Calculations with CHGNet 0.3.0 in the chgnet package gave the maximum shift of a host atom and outward shift of the neighbours of 14 point defects in crystals that contain oxygen, which the table reports.

| crystal | crystal structure | defect | max. shift of a host atom (Å) | mean outward shift of neighbours (Å) |
|---|---|---|---|---|
| TiVO4 | Cmmm | V-on-Ti antisite, cell of 24 atoms | 0.04 | -0.01 |
| GeO2 | P4_2/mnm | Ge vacancy, −2% biaxial strain in the (001) plane, cell of 23 atoms | 0.07 | 0.03 |
| SnO2 | rutile | Sn vacancy, cell of 23 atoms | 0.08 | 0.04 |
| AlGa3O6 | Cm | Al-on-Ga antisite (site 1 of 3), cell of 30 atoms | 0.09 | -0.07 |
| NiWO4 | P2/c | Ni vacancy, cell of 23 atoms | 0.12 | 0.10 |
| BaSrMgWO6 | F-43m | Mg-on-W antisite, cell of 40 atoms | 0.13 | 0.09 |
| TiMnO3 | R3c | Mn-on-Ti antisite, cell of 40 atoms | 0.15 | 0.15 |
| AlFe2BiO6 | R3 | Al-on-Fe antisite (site 1 of 2), cell of 40 atoms | 0.17 | -0.11 |
| Zn2Co3O8 | P6_3mc | Zn-on-Co antisite, cell of 26 atoms | 0.19 | 0.13 |
| ScFe2RuO6 | R3 | Fe vacancy (3-fold site), cell of 39 atoms | 0.25 | 0.25 |
| Ba2SrTi3O9 | Pmm2 | Ti vacancy (site 2 of 2), cell of 29 atoms | 0.25 | 0.16 |
| HfTiO4 | I-4m2 | Ti vacancy, cell of 29 atoms | 0.39 | 0.19 |
| AlFeBi2O6 | R3 | Al-on-Bi antisite (site 2 of 2), cell of 40 atoms | 0.49 | -0.30 |
| Cu2PtWO6 | R-3 | W vacancy, cell of 39 atoms | 1.31 | 0.03 |

In this set, the maximum shift of a host atom does not follow the outward shift of the neighbours in any clear way. Splitting the table gives 3 crystals that contain aluminium, with a mean outward shift of the neighbours of -0.16 Å. The other crystals average 0.11 Å.